## Shear modulus, Poisson's ratio, volume per atom and transverse speed of sound in crystals of space group R3m that contain sulfur, calculated values

This entry gives shear modulus, Poisson's ratio, volume per atom and transverse speed of sound for 21 crystals of space group R3m that contain sulfur. The values come from MACE-MPA-0 calculations in MACE.

\begin{tabular}{lrrrr}
\hline
crystal & shear modulus (GPa) & Poisson's ratio & volume per atom (Å³) & transverse speed of sound (km/s) \\
\hline
Ga2CS & 41.4 & 0.266 & 15.928 & 2.94 \\
LaTlSeS & 18.3 & 0.283 & 31.473 & 1.75 \\
Sn4SeSO6 & 35.3 & 0.285 & 17.399 & 2.55 \\
Ge4Te3S & 15.6 & 0.294 & 26.673 & 1.69 \\
Zn4Te2SeS & 20.7 & 0.308 & 25.934 & 2.03 \\
Zn2Pb3SeS4 & 18.4 & 0.308 & 25.908 & 1.73 \\
CuGeAsS & 26.2 & 0.313 & 20.661 & 2.31 \\
Zn3CdSe2S2 & 23.6 & 0.317 & 23.433 & 2.24 \\
Mn4Te2SeS & 14.7 & 0.322 & 28.661 & 1.86 \\
BeHgS2 & 24.3 & 0.326 & 20.195 & 2.08 \\
VTl3SeS3 & 10.1 & 0.327 & 27.919 & 1.27 \\
Zn3Cd2Se4S & 19.7 & 0.327 & 25.475 & 1.98 \\
Hg4Te2SeS & 14.4 & 0.333 & 33.074 & 1.40 \\
InCdSbS & 16.2 & 0.334 & 31.246 & 1.79 \\
CdHgTeS & 13.1 & 0.343 & 31.884 & 1.46 \\
Mg4Te2SeS & 15.7 & 0.346 & 29.653 & 2.20 \\
Cd4Te2SeS & 12.9 & 0.348 & 32.471 & 1.58 \\
Mg2Hg2SeS3 & 16.5 & 0.351 & 26.120 & 1.82 \\
TlCdSbS & 12.1 & 0.361 & 32.474 & 1.42 \\
Cd7Se2S5 & 13.8 & 0.367 & 27.377 & 1.69 \\
Cd4HgS5 & 14.4 & 0.370 & 26.482 & 1.68 \\
\hline
\end{tabular}

The highest Poisson's ratio is that of Cd4HgS5, at 0.370. The lowest Poisson's ratio is that of Ga2CS, at 0.266. A higher shear modulus mostly goes with a lower Poisson's ratio in this table. Compare Mg2Hg2SeS3 with VTl3SeS3. Mg2Hg2SeS3 has the higher shear modulus (16.5 GPa against 10.1 GPa), but its Poisson's ratio is higher (0.351 against 0.327).